### Crystals that contain phosphorus: shear modulus, mean nearest-neighbour distance, formation energy and transverse speed of sound

The table below lists shear modulus, mean nearest-neighbour distance, formation energy and transverse speed of sound for 11 crystals that contain phosphorus, all calculated at the MACE-MPA-0+D3(BJ) level with MACE 0.3.16.

| crystal | structure | shear modulus (GPa) | mean nearest-neighbour distance (Å) | formation energy (eV/atom) | transverse speed of sound (km/s) |
|---|---|---|---|---|---|
| SrAgPO4 | Cmcm | 22.1 | 1.808 | -2.37 | 2.1 |
| Al3In3SbAs2P3 | Cm | 29.5 | 2.446 | -0.27 | 2.6 |
| Al3Ga3Sb2As3P | P31m | 33.9 | 2.445 | -0.30 | 2.7 |
| Al4SbAsP2 | P-42m | 37.4 | 2.417 | -0.37 | 3.3 |
| MgAgPO4 | Cmcm | 37.8 | 1.731 | -2.19 | 2.8 |
| Al2Ga2InP5 | Pm | 39.8 | 2.375 | -0.41 | 3.3 |
| Ga3AsP2 | I-4m2 | 41.3 | 2.382 | -0.38 | 3.0 |
| Al4AsP3 | Amm2 | 41.4 | 2.367 | -0.54 | 3.9 |
| GaAlP2 | Pmn2_1 | 41.8 | 2.359 | -0.49 | 3.6 |
| Be2SiGeAs2P2 | P1 | 49.2 | 2.199 | -0.25 | 3.6 |
| GaP3O9 | Cc | 49.3 | 1.554 | -2.30 | 3.9 |

As a rule, a higher shear modulus goes along with a higher transverse speed of sound in this table. For Be2SiGeAs2P2 and Al4AsP3, things go the other way: Be2SiGeAs2P2 leads in shear modulus with 49.2 GPa against 41.4 GPa, but its transverse speed of sound is lower, at 3.6 km/s compared with 3.9 km/s. Among these crystals, GaP3O9 has the highest shear modulus (49.3 GPa) and SrAgPO4 the lowest (22.1 GPa).